## Films with (100) faces: surface energy and mean nearest-neighbour distance

Listed below are 8 films with (100) faces together with their surface energy and mean nearest-neighbour distance. These values were obtained from calculations with PBE performed in VASP.

| crystal | crystal structure | film | surface energy (J/m²) | mean nearest-neighbour distance (Å) |
|---|---|---|---|---|
| LiAl3(100) | I4/mmm | 8.1 Å | 0.90 | 2.779 |
| WMoSi4(100) | C2/m | 8.1 Å | 2.28 | 2.563 |
| CaAg2P2(100) | I4/mmm | 8.4 Å | 0.70 | 2.553 |
| TiCuGe(100) | Cmcm | 3.8 Å | 1.48 | 2.556 |
| Na2HgO2(100) | I4/mmm | 5.2 Å | 0.63 | 2.074 |
| HfSnO4(100) | Cmmm | 3.4 Å | 1.49 | 2.055 |
| Hf4CN(100) | Cmmm | 3.8 Å | 2.34 | 2.204 |
| ZnHg4Te5(100) | I-4m2 | 9.3 Å | 0.12 | 2.762 |

The surface energy did not follow the mean nearest-neighbour distance in any recognizable way among these crystals. Of the crystals in the table, Hf4CN(100) had the highest surface energy, at 2.34 J/m², and ZnHg4Te5(100) the lowest, at 0.12 J/m².